**Band gap, surface energy, ionisation energy and mean nearest-neighbour distance of films that contain sulfur**

The table below gives band gap, surface energy, ionisation energy and mean nearest-neighbour distance for 7 films that contain sulfur, calculated with LDA using Quantum ESPRESSO.

<table>
<tr><th>crystal</th><th>crystal structure</th><th>film</th><th>band gap (eV)</th><th>surface energy (J/m²)</th><th>ionisation energy (eV)</th><th>mean nearest-neighbour distance (Å)</th></tr>
<tr><td>PdS2(010)</td><td>Pbca</td><td>5.6 Å</td><td>0.608</td><td>0.61</td><td>5.7</td><td>2.1501</td></tr>
<tr><td>Zn2GeS4(101)</td><td>I-42m</td><td>14.0 Å</td><td>2.378</td><td>0.50</td><td>6.4</td><td>2.2198</td></tr>
<tr><td>ZrPbS3(010)</td><td>Pnma</td><td>3.7 Å</td><td>2.024</td><td>0.50</td><td>6.4</td><td>2.4454</td></tr>
<tr><td>Sc2SeS2(100)</td><td>I-4m2</td><td>7.6 Å</td><td>0.454</td><td>0.59</td><td>5.8</td><td>2.4554</td></tr>
<tr><td>Cd2SeS(100)</td><td>Pmn2_1</td><td>8.3 Å</td><td>1.612</td><td>0.43</td><td>6.1</td><td>2.4792</td></tr>
<tr><td>PbS(001)</td><td>rock salt</td><td>5.9 Å</td><td>1.480</td><td>0.25</td><td>4.6</td><td>2.6411</td></tr>
<tr><td>Pb2SeS(110)</td><td>P4/mmm</td><td>6.0 Å</td><td>1.303</td><td>0.26</td><td>4.5</td><td>2.6909</td></tr>
</table>

Across the table, a larger band gap tends to go with a higher ionisation energy. PbS(001) and Sc2SeS2(100) go against this tendency. PbS(001) has the larger band gap of the two (1.480 eV against 0.454 eV), yet its ionisation energy (4.6 eV) is lower than that of Sc2SeS2(100) (5.8 eV). The band gap ranges from 0.454 eV for Sc2SeS2(100) to 2.378 eV for Zn2GeS4(101).